Here you find 10 crystals of space group P4/mmm that contain iridium, each with its longitudinal speed of sound and Grüneisen parameter. These numbers come from PET-OMAD-S calculations run in UPET.

```
crystal,longitudinal speed of sound (km/s),Grüneisen parameter at 300 K
TaCu2Ir,4.62,4.00
CuIr,4.56,2.84
AlCuIr2,4.90,2.29
RhIr,5.92,2.28
Al2CuIr,5.20,2.27
AgIr3,4.71,2.05
Al2RhIr,5.68,1.98
NbRhIr2,5.53,1.94
ScAlIr2,5.10,1.79
Y2CuIr,4.14,1.75
```

- In this table, the Grüneisen parameter and the longitudinal speed of sound show no clear relation.
- A similar Grüneisen parameter does not guarantee a similar longitudinal speed of sound. AlCuIr2 and RhIr have 2.29 and 2.28, but 4.90 km/s and 5.92 km/s.
- Looking at the Grüneisen parameter column, the values range from 1.75 for Y2CuIr up to 4.00 for TaCu2Ir.
- Among the entries, 5 crystals contain copper. Their Grüneisen parameter averages 2.63, and that of the other crystals 2.01.